With PBEsol in VASP, the density of states near the Fermi level, surface energy, work function and maximum atomic spin moment were calculated for 11 films with (100) faces, and the table collects the results.

```
crystal        crystal structure    film  DOS within 0.2 eV of the Fermi level (states/eV per atom)  surface energy (J/m²)  work function (eV)  max. spin moment of an atom (μB)
VGeO4(100)                  Cmmm  12.7 Å                                                      0.246                  0.767               6.270                              0.95
NbVSe4(100)                 Cmmm   8.7 Å                                                      0.490                  0.358               5.080                              1.31
Mn2AlB2(100)                Cmmm   7.2 Å                                                      0.614                  3.563               4.585                              2.45
TiAu2(100)                I4/mmm   8.5 Å                                                      0.862                  2.035               4.386                              0.93
Fe2Co4Ni(100)               C2/m  14.9 Å                                                      1.077                  2.933               4.593                              2.64
ThCo2Sn2(100)             P4/nmm   6.6 Å                                                      1.091                  1.478               4.154                              0.56
Fe3Ni2(100)                 C2/m   5.7 Å                                                      1.118                  2.497               4.716                              2.62
CoNiCu(100)                 I4mm   6.2 Å                                                      1.132                  2.498               4.561                              1.84
FeNi3(100)                  Pmmn   6.0 Å                                                      1.181                  2.356               5.147                              2.87
CoRh(100)                   C2/m  16.6 Å                                                      1.400                  2.356               5.161                              1.85
CoNi3(100)                I4/mmm   5.2 Å                                                      1.514                  2.735               4.976                              1.91
```

Where the surface energy is higher, the maximum atomic spin moment is mostly larger too. The tendency does not hold for CoNi3(100) and FeNi3(100): the surface energy of CoNi3(100) is higher (2.735 J/m² against 2.356 J/m²), but its maximum atomic spin moment, 1.91 μB, is smaller than that of FeNi3(100), 2.87 μB. Averaged over the 3 crystals that contain iron, the maximum atomic spin moment is 2.71 μB, against 1.48 μB for the rest.